Crystals that contain silicon: transverse speed of sound, maximum zone-centre phonon frequency without LO shift and longitudinal speed of sound

Using the chgnet package with CHGNet 0.3.0, we calculated the transverse speed of sound, maximum zone-centre phonon frequency without LO shift and longitudinal speed of sound of 10 crystals that contain silicon. The table summarises these values. We should keep in mind that these results do not show whether each crystal can be made. Some are known only from calculations.

| crystal | structure | transverse speed of sound (km/s) | max. phonon at Γ, no LO shift (cm⁻¹) | longitudinal speed of sound (km/s) |
|---|---|---|---|---|
| CsRbSiF6 | F-43m | 1.22 | 690.8 | 2.52 |
| Si5Ge3 | Amm2 | 1.50 | 341.4 | 4.74 |
| CoSi2 | fluorite | 2.27 | 177.4 | 6.30 |
| Hf2WSiO8 | P2 | 2.63 | 725.7 | 5.65 |
| Hf2SiPbO8 | P2 | 2.97 | 749.3 | 5.96 |
| ZrWSi2O8 | Pm | 3.51 | 882.0 | 6.93 |
| SiO2 | P6_222 | 3.74 | 1132.8 | 8.61 |
| SnSiO4 | Cmmm | 3.84 | 793.7 | 7.53 |
| Si3N4 | P6_3/m | 5.44 | 939.0 | 10.05 |
| SiO2 | rutile | 5.97 | 875.4 | 9.90 |

The highest longitudinal speed of sound in the table belongs to Si3N4 (10.05 km/s). The lowest longitudinal speed of sound belongs to CsRbSiF6 (2.52 km/s). Crystals with a higher transverse speed of sound mostly have a higher longitudinal speed of sound as well, although this is a tendency rather than a strict rule. Not every pair follows this. Although Hf2WSiO8 has a higher transverse speed of sound than CoSi2 (2.63 km/s against 2.27 km/s), its longitudinal speed of sound is lower (5.65 km/s against 6.30 km/s).